## Table of films with (110) faces that contain antimony with computed band gap and mean nearest-neighbour distance

Here we have 7 films with (110) faces that contain antimony. Their band gap and mean nearest-neighbour distance were computed with PBE, using CP2K.

```json
[
  {"crystal": "In2SbN(110)", "crystal structure": "–", "film": "9 Å, N at the surface", "band gap (eV)": 0.0, "mean nearest-neighbour distance (Å)": 2.418},
  {"crystal": "NbSbO2(110)", "crystal structure": "–", "film": "8 Å, Sb at the surface", "band gap (eV)": 0.0, "mean nearest-neighbour distance (Å)": 2.051},
  {"crystal": "Ge6Sb2N4O3(110)", "crystal structure": "–", "film": "9 Å, Sb at the surface", "band gap (eV)": 0.4, "mean nearest-neighbour distance (Å)": 1.929},
  {"crystal": "In2SbP(110)", "crystal structure": "–", "film": "8 Å, Sb at the surface", "band gap (eV)": 0.5, "mean nearest-neighbour distance (Å)": 2.600},
  {"crystal": "In2SbAs(110)", "crystal structure": "–", "film": "9 Å, As at the surface", "band gap (eV)": 0.6, "mean nearest-neighbour distance (Å)": 2.751},
  {"crystal": "InSb(110)", "crystal structure": "zinc blende", "film": "4.7 Å", "band gap (eV)": 1.0, "mean nearest-neighbour distance (Å)": 2.837},
  {"crystal": "AlSb(110)", "crystal structure": "zinc blende", "film": "4.4 Å", "band gap (eV)": 1.5, "mean nearest-neighbour distance (Å)": 2.643}
]
```

- As a rule, crystals with a larger mean nearest-neighbour distance here also have a larger band gap, though not every pair follows it.
- The tendency does not hold for In2SbN(110) and Ge6Sb2N4O3(110). The mean nearest-neighbour distance is 2.418 Å for In2SbN(110) and 1.929 Å for Ge6Sb2N4O3(110), while the band gap is 0.0 eV and 0.4 eV respectively, so the band gap of In2SbN(110) is smaller.
- Of all entries, InSb(110) has the largest mean nearest-neighbour distance, at 2.837 Å, and Ge6Sb2N4O3(110) the smallest, at 1.929 Å.